We calculated the density and volume per atom of 8 crystals that contain hydrogen. The method was PBEsol, and the program was the unnamed code. The results are in the table. No calculation was needed for the mean atomic mass. The formula fixed it.

```
crystal               structure  mean atomic mass (u)  density (g/cm³)  volume per atom (Å³)
LiH2N                      Fddd                     6            1.235                  7.72
NaLiH2                   P4/mmm                     8            1.194                 11.11
Mg2NiH4                    Cmmm                    16            2.927                  9.02
CaNiH3         cubic perovskite                    20            4.019                  8.41
KCuH3                    I4/mcm                    21            3.159                 11.11
AgH2N                       I-4                    31            4.669                 11.01
LaY2H6F3                   R-3m                    32            3.560                 14.76
Sr2Al3Ge3PbH3                R3                    57            5.032                 18.82
```

Sr2Al3Ge3PbH3 had the highest density in the table, 5.032 g/cm³. NaLiH2 had the lowest, 1.194 g/cm³. We saw a tendency in the table. Where the mean atomic mass was higher, the density was mostly higher too.

The tendency failed for NaLiH2 and LiH2N. NaLiH2 had a higher mean atomic mass (8 u against 6 u). But its density of 1.194 g/cm³ was lower than the 1.235 g/cm³ of LiH2N. NaLiH2 had heavier atoms than LiH2N but a lower density. The reason was space. The volume per atom was 11.11 Å³ for NaLiH2 and 7.72 Å³ for LiH2N. Dividing mass by this volume put NaLiH2 behind.